Calculated substitution energy and distance to the site's neighbours of platinum-doped crystals

In the following table I have gathered the substitution energy and distance to the site's neighbours of 10 platinum-doped crystals, which were obtained from PBE calculations carried out in Quantum ESPRESSO.

```
crystal     crystal structure                      defect  substitution energy (eV)  mean distance to neighbours (Å)
Zr2Au                  I4/mmm  Pt-doped, cell of 27 atoms                    -0.821                             3.09
Ti3Ir                   Pm-3n  Pt-doped, cell of 32 atoms                    -0.337                             2.82
Co2Ni3Si10               Immm  Pt-doped, cell of 30 atoms                    -0.049                             2.48
Au                        hcp  Pt-doped, cell of 36 atoms                     0.117                             2.92
Ag                   P6_3/mmc  Pt-doped, cell of 36 atoms                     0.082                             2.91
Pd                        fcc  Pt-doped, cell of 27 atoms                    -0.092                             2.79
NiRuSi4                P4/mmm  Pt-doped, cell of 24 atoms                    -0.575                             2.50
HfNi5                   F-43m  Pt-doped, cell of 24 atoms                    -0.346                             2.46
LaRu2             cubic Laves  Pt-doped, cell of 24 atoms                    -1.775                             2.78
NiCu                   P4/mmm  Pt-doped, cell of 32 atoms                    -0.497                             2.56
```

The distance to the site's neighbours ranges from 2.46 Å for Pt-doped HfNi5, which has the smallest distance to the site's neighbours, up to 3.09 Å for Pt-doped Zr2Au, which has the largest distance to the site's neighbours. There is no clear link between the distance to the site's neighbours and the substitution energy in the data collected here. The crystals Pt-doped Pd and Pt-doped LaRu2 show that a similar distance to the site's neighbours does not mean a similar substitution energy, since their distance to the site's neighbours values are 2.79 Å and 2.78 Å but their substitution energy values are -0.092 eV and -1.775 eV. If the table is split into the 4 crystals that contain nickel and the others, the mean distance to the site's neighbours is 2.50 Å for the first group and 2.88 Å for the second.

The defects are taken to be neutral, and their energies are given for atoms exchanged with the pure elements.